For this exercise we calculated the density and volume per atom of 14 crystals of space group Amm2 with PET-OMAD-S, using UPET 0.3.1, and collected the results in the table. Mind that the mean atomic mass was not calculated in the same sense as the other columns: it is fixed by the chemical formula.

```
crystal      mean atomic mass (u)  density (g/cm³)  volume per atom (Å³)
PdPt5SiGe2                    139           15.652                14.796
SnPbSbCl                      121            6.886                29.126
TaAlCu                         90           10.581                14.202
Ge7Sn                          78            5.369                24.244
WMoN2                          77           12.782                 9.997
Ba2CaHf3O9                     66            7.826                14.064
VWB2                           64           11.124                 9.568
TaWO5                          64            7.847                13.446
Nb6BC3                         60            8.445                11.882
Sc3Cu2AuSi3                    60            6.392                15.680
Hf3TiO8                        59            9.289                10.597
TaNbAl6                        54            5.793                15.614
WPN3                           51            6.403                13.321
KNa2S3                         30            2.030                24.713
```

Compare the density with the volume per atom: where the first is higher, the second is usually smaller. A counterexample is found in PdPt5SiGe2 and Nb6BC3: 15.652 g/cm³ against 8.445 g/cm³ in density, so PdPt5SiGe2 has the higher density, but 14.796 Å³ against 11.882 Å³ in volume per atom, so its volume per atom is larger. Why is PdPt5SiGe2 denser than Nb6BC3 when its volume per atom is larger? Density is the mean atomic mass divided by the volume per atom, and the mean atomic mass of PdPt5SiGe2, 139 u, is well above the 60 u of Nb6BC3. That is the full explanation. The volume per atom ranges from 9.568 Å³ for VWB2 to 29.126 Å³ for SnPbSbCl.